The following table presents the elastic constant C33, volume per atom and Young's modulus of 8 crystals that contain chromium, as calculated with PBE using the unnamed plane-wave code. The mean atomic mass follows from the formula of each compound and is included for reference, not as a calculated result.

```json
[
  {"crystal": "Ta6Cr7 (R-3m)", "mean atomic mass (u)": 111.5, "C33 (GPa)": 339.0, "volume per atom (Å³)": 14.8, "Young's modulus (GPa)": 207.74},
  {"crystal": "Cr7W6 (R-3m)", "mean atomic mass (u)": 112.8, "C33 (GPa)": 467.2, "volume per atom (Å³)": 13.7, "Young's modulus (GPa)": 272.59},
  {"crystal": "Cr7Mo6 (R-3m)", "mean atomic mass (u)": 72.3, "C33 (GPa)": 403.2, "volume per atom (Å³)": 13.7, "Young's modulus (GPa)": 215.29},
  {"crystal": "CrWO6 (P4/mmm)", "mean atomic mass (u)": 41.5, "C33 (GPa)": 515.6, "volume per atom (Å³)": 13.1, "Young's modulus (GPa)": 285.16},
  {"crystal": "Nb2CrWN2 (P4mm)", "mean atomic mass (u)": 74.9, "C33 (GPa)": 510.6, "volume per atom (Å³)": 11.9, "Young's modulus (GPa)": 420.79},
  {"crystal": "NbCr2WN2 (P4/nmm)", "mean atomic mass (u)": 68.1, "C33 (GPa)": 503.6, "volume per atom (Å³)": 11.0, "Young's modulus (GPa)": 350.88},
  {"crystal": "HfNbCrN3 (P3m1)", "mean atomic mass (u)": 60.9, "C33 (GPa)": 296.9, "volume per atom (Å³)": 10.6, "Young's modulus (GPa)": 256.41},
  {"crystal": "VCr2AlO6 (R3)", "mean atomic mass (u)": 27.8, "C33 (GPa)": 334.0, "volume per atom (Å³)": 9.7, "Young's modulus (GPa)": 282.65}
]
```

The values of the elastic constant C33 span the interval between 296.9 GPa, found for HfNbCrN3, and 515.6 GPa, found for CrWO6. The table shows a tendency for the elastic constant C33 to increase along with the Young's modulus, such that crystals with a higher Young's modulus mostly have a higher elastic constant C33.

HfNbCrN3 and Ta6Cr7 do not follow the tendency. The Young's modulus is 256.41 GPa for HfNbCrN3 and 207.74 GPa for Ta6Cr7, so higher for HfNbCrN3, while the elastic constant C33 of HfNbCrN3 (296.9 GPa) is lower than that of Ta6Cr7 (339.0 GPa). The 4 crystals that contain tungsten have a mean elastic constant C33 of 499.2 GPa, while the remaining crystals have a mean of 343.3 GPa. For CrWO6 the Young's modulus is 285.16 GPa and for VCr2AlO6 it is 282.65 GPa, almost the same value, while the elastic constant C33 amounts to 515.6 GPa for the former and 334.0 GPa for the latter.